# Results for crystals that contain rhenium: mean nearest-neighbour distance and density

Using VASP at the r2SCAN+D3(BJ) level, we calculated the mean nearest-neighbour distance and density of 11 crystals that contain rhenium. The table summarizes the results. The mean atomic mass requires no calculation, as the formula determines it.

```
crystal,structure,mean nearest-neighbour distance (Å),mean atomic mass (u),density (g/cm³)
Ti2TaReS8,P2/m,2.41,60,5.237
TaReSn2S8,Pmm2,2.46,72,5.698
ReMoS4,Cm,2.38,68,6.406
ReW2MoS8,P-6m2,2.40,76,6.997
NbReTe2S2,Pmn2_1,2.53,100,7.445
ReWS4,C2/m,2.39,83,7.749
ReMoSe4,P2_1/m,2.51,100,7.970
ReMoSe4,Cm,2.50,100,8.139
Re2SeS3,P-3m1,2.41,91,8.245
ReMoTe4,Cm,2.69,132,8.528
Re4TeSe4S3,Cm,2.45,107,8.913
```

In most cases, the mean nearest-neighbour distance is larger where the mean atomic mass is higher. Compared with Ti2TaReS8, ReWS4 has a higher mean atomic mass, 83 u against 60 u, and nevertheless a smaller mean nearest-neighbour distance, 2.39 Å against 2.41 Å. Another counterexample involves Re2SeS3 and TaReSn2S8. Although Re2SeS3 has the higher mean atomic mass of the two (91 u against 72 u), its mean nearest-neighbour distance of 2.41 Å is smaller than the value of 2.46 Å for TaReSn2S8. Along the series ReMoS4 2.38 Å, ReMoSe4 (Cm) 2.50 Å, ReMoTe4 2.69 Å, where one element moves down its group, the mean nearest-neighbour distance rises at each step.